# Table of crystals of space group P3m1 with their elastic constant C33, mean nearest-neighbour distance, density and shear modulus

The table lists the elastic constant C33, mean nearest-neighbour distance, density and shear modulus of 12 crystals of space group P3m1, calculated with SevenNet-l3i5 in SevenNet.

```
crystal,C33 (GPa),mean nearest-neighbour distance (Å),density (g/cm³),shear modulus (GPa)
Ni2Pt2SiGe,148.9,2.3788,11.784,34.83
CrW3B8,533.1,1.9246,10.612,123.89
Fe3Co10Pt,362.9,2.4380,10.132,106.03
Ta2NbWP4,482.7,2.5071,10.100,115.02
TiAlCo8Mo2,302.9,2.4350,8.436,65.41
Hg2SeS,71.1,2.6429,7.336,12.33
MgHgO2,180.3,2.0702,6.985,27.11
Zn2CdHg3Te6,68.0,2.7862,6.481,12.71
Zn2CdHg3Se6,82.3,2.6020,6.450,14.25
TaNbSi3C5,339.8,1.9514,5.807,70.99
Mn2HgTe2Se,68.0,2.6713,5.746,11.30
GaB2SbP2,232.5,2.1087,4.639,54.98
```

Of all entries, CrW3B8 has the highest shear modulus, at 123.89 GPa, and Mn2HgTe2Se the lowest shear modulus, at 11.30 GPa. In most cases, a crystal with a higher shear modulus also shows a higher elastic constant C33. Compare Ni2Pt2SiGe with MgHgO2: the shear modulus is 34.83 GPa for Ni2Pt2SiGe and 27.11 GPa for MgHgO2, while the elastic constant C33 is 148.9 GPa and 180.3 GPa. So the crystal with the higher shear modulus here has the lower elastic constant C33. On average, the shear modulus is 15.54 GPa for the 5 crystals that contain mercury and 81.59 GPa for the rest.